The numbers below are calculated, not measured. They give mean nearest-neighbour distance, band gap and ionisation energy for 9 films with (001) faces that contain oxygen, from LDA runs in CP2K 2026.2.

```json
[
  {"crystal": "Al2Ge2O7(001)", "crystal structure": "C2/c", "film": "9.1 Å", "mean nearest-neighbour distance (Å)": 1.72, "band gap (eV)": 3.685, "ionisation energy (eV)": 8.16},
  {"crystal": "Al2O3(001)", "crystal structure": "C2/m", "film": "10.9 Å", "mean nearest-neighbour distance (Å)": 1.75, "band gap (eV)": 2.960, "ionisation energy (eV)": 6.90},
  {"crystal": "GeO2(001)", "crystal structure": "rutile", "film": "5.8 Å", "mean nearest-neighbour distance (Å)": 1.77, "band gap (eV)": 2.475, "ionisation energy (eV)": 8.32},
  {"crystal": "TiO2(001)", "crystal structure": "Pbcn", "film": "4.9 Å", "mean nearest-neighbour distance (Å)": 1.79, "band gap (eV)": 2.423, "ionisation energy (eV)": 7.25},
  {"crystal": "CaMoO4(001)", "crystal structure": "I4_1/a", "film": "8.5 Å", "mean nearest-neighbour distance (Å)": 1.87, "band gap (eV)": 3.236, "ionisation energy (eV)": 7.68},
  {"crystal": "Ti2SeO3(001)", "crystal structure": "–", "film": "9 Å, Se at the surface", "mean nearest-neighbour distance (Å)": 1.90, "band gap (eV)": 1.508, "ionisation energy (eV)": 6.65},
  {"crystal": "Mg2ZnO3(001)", "crystal structure": "–", "film": "9 Å, Mg at the surface", "mean nearest-neighbour distance (Å)": 2.03, "band gap (eV)": 1.064, "ionisation energy (eV)": 4.30},
  {"crystal": "SnO2(001)", "crystal structure": "Fd-3m", "film": "6.7 Å", "mean nearest-neighbour distance (Å)": 2.04, "band gap (eV)": 1.169, "ionisation energy (eV)": 6.72},
  {"crystal": "MgZnCdO3(001)", "crystal structure": "–", "film": "9 Å, Cd at the surface", "mean nearest-neighbour distance (Å)": 2.09, "band gap (eV)": 0.146, "ionisation energy (eV)": 4.80}
]
```

There is a rough trend. A larger band gap mostly comes with a higher ionisation energy. The trend breaks for CaMoO4(001) and GeO2(001). Their band gaps are 3.236 eV and 2.475 eV, their ionisation energies 7.68 eV and 8.32 eV. So CaMoO4(001) has the larger band gap but a lower ionisation energy. The ionisation energy ranges from 4.30 eV for Mg2ZnO3(001) to 8.32 eV for GeO2(001).